# Formation energy, mean nearest-neighbour distance and density of crystals of space group Fd-3m

Each row of the table belongs to one of 13 crystals of space group Fd-3m and gives formation energy, mean nearest-neighbour distance and density, calculated with SevenNet-0 in SevenNet 0.13.0.

| crystal | formation energy (eV/atom) | mean nearest-neighbour distance (Å) | density (g/cm³) |
|---|---|---|---|
| Ge3N4 | −0.01 | 1.9463 | 6.325 |
| Sn2Sb2O7 | −1.40 | 2.1452 | 6.570 |
| CsW2Se6 | −0.28 | 2.6720 | 5.796 |
| V2C | −0.46 | 2.0219 | 5.772 |
| Ta2Sn2O7 | −2.25 | 2.0966 | 7.627 |
| SnS2 | −0.38 | 2.6025 | 4.135 |
| CoNiSi4 | −0.44 | 2.3188 | 4.856 |
| Y2Zr2O7 | −3.44 | 2.1578 | 5.263 |
| Y2Ge2O7 | −2.63 | 2.0020 | 5.715 |
| TiO2 | −3.04 | 1.8201 | 1.786 |
| Si3N4 | −0.98 | 1.8175 | 3.942 |
| Y2Ti2O7 | −3.36 | 2.0377 | 4.843 |
| LiGa | −0.32 | 2.7144 | 4.134 |

Across the table, the formation energy and the density vary without a clear connection. At the top of the range, Ta2Sn2O7 reaches a density of 7.627 g/cm³. At the bottom stands TiO2 with 1.786 g/cm³. A mean density of 6.111 g/cm³ belongs to the 3 crystals that contain tin. For the remaining crystals it is 4.843 g/cm³.